# Table of volume per atom and density for crystals of space group P6_3/mcm

Using SevenNet and SevenNet-0, the volume per atom and density were calculated for 9 crystals of space group P6_3/mcm, as listed in the table below. The mean atomic mass in the table is not a calculated result. It follows directly from the formula.

```
crystal,volume per atom (Å³),mean atomic mass (u),density (g/cm³)
W5Ge3,15.697,142.1,15.036
Hf5Ga3,19.842,137.7,11.524
Zr5Ge3,20.168,84.3,6.937
La5Sn3,34.529,131.3,6.316
Ti5Ge3,16.268,57.2,5.834
Y5Sn3,28.814,100.1,5.768
Y5Ge3,25.462,82.8,5.400
Y5Si3,24.739,66.1,4.437
Ba3P,60.969,110.7,3.016
```

Looking at the density, Ba3P is at the low end of the table with 3.016 g/cm³ and W5Ge3 at the high end with 15.036 g/cm³. Crystals with a larger volume per atom mostly have a lower density. La5Sn3 and Y5Si3 go against this: La5Sn3 has a volume per atom of 34.529 Å³ and Y5Si3 one of 24.739 Å³, but the density is 6.316 g/cm³ for La5Sn3 and 4.437 g/cm³ for Y5Si3, so that of La5Sn3 is higher. Compared with Y5Si3, La5Sn3 has more volume per atom, yet it is denser. That is because its atoms weigh more on average, 131.3 u against 66.1 u. Density is mean atomic mass over volume per atom, and here the mass term wins. In the series Y5Si3 4.437 g/cm³, Y5Ge3 5.400 g/cm³, Y5Sn3 5.768 g/cm³, only one element changes, moving down its group, and the density goes up at every step.